The table holds density and density of states near the Fermi level for 12 crystals that contain tantalum. The values come from PBEsol calculations run in VASP 6.6.1. The mean atomic mass is not a calculated result. It follows from the formula.

| crystal | structure | density (g/cm³) | mean atomic mass (u) | DOS within 0.2 eV of the Fermi level (states/eV per atom) |
|---|---|---|---|---|
| TaW | P3m1 | 17.731 | 182 | 0.848 |
| Ta4Ag | I4/mmm | 15.771 | 166 | 1.075 |
| Ta2CoCuSn2 | P3m1 | 12.239 | 120 | 0.738 |
| TaSn2B | P3m1 | 8.770 | 107 | 0.273 |
| Ta2Al3 | I4/mmm | 8.982 | 89 | 0.760 |
| Ta2NbWC4 | P-6m2 | 12.892 | 86 | 0.642 |
| TaVWP3 | Cm | 9.847 | 85 | 0.420 |
| TaCrCN | P3m1 | 11.210 | 65 | 0.476 |
| TaNb4C5 | P-6m2 | 8.971 | 61 | 0.795 |
| Ti3TaSi3Ge | Pmm2 | 6.730 | 60 | 0.603 |
| TaNbVC3 | P3m1 | 9.720 | 60 | 0.408 |
| Sr2TaFeO6 | P4/mmm | 6.849 | 51 | 0.268 |

The tendency is clear but not strict: a higher density usually means a higher mean atomic mass. An exception: TaCrCN, with density 11.210 g/cm³, has a mean atomic mass of 65 u, while TaSn2B, with density 8.770 g/cm³, has 107 u. So TaCrCN has the higher density, but its mean atomic mass is lower. TaSn2B is less dense than TaCrCN although its atoms are heavier. The reason is that they take up more room: 20.32 Å³ against 9.59 Å³ per atom.